**Calculated formation energy, density and volume per atom for crystals of space group Pm that contain carbon**

For 10 crystals of space group Pm that contain carbon the calculated formation energy, density and volume per atom are given below. The calculations used PBEsol and were run in GPAW 26.7.0. The mean atomic mass is not a calculated result. It follows directly from the formula.

```
crystal,formation energy (eV/atom),mean atomic mass (u),density (g/cm³),volume per atom (Å³)
NbSiC2,0.0735,36.3,5.098,11.8
Si2Ge3C3,0.4165,38.8,4.687,13.7
Si3Ge8Sn6C3,0.4251,70.7,5.376,21.8
Si2Pb3C3,0.8428,89.2,7.075,20.9
Si2Sn3C3,0.5820,56.0,5.518,16.9
Si7Ge3PbC5,0.2687,42.6,4.898,14.4
Na6Mn2AsPC2O14,-1.7789,23.1,3.131,12.3
Si4Sn3C,0.3106,60.1,4.619,21.6
Si5Ge4Pb3C4,0.4534,68.8,6.553,17.4
Si2Ge5C5,0.4776,39.9,5.042,13.2
```

Broadly, a higher mean atomic mass comes with a larger volume per atom in this table, although the pattern is not strict. Compare NbSiC2 and Na6Mn2AsPC2O14: mean atomic mass 36.3 u and 23.1 u, volume per atom 11.8 Å³ and 12.3 Å³. Here the crystal with the higher mean atomic mass has the smaller volume per atom, against the trend. Taking the 3 crystals that contain tin separately, their mean volume per atom comes to 20.1 Å³, while the others average 14.8 Å³.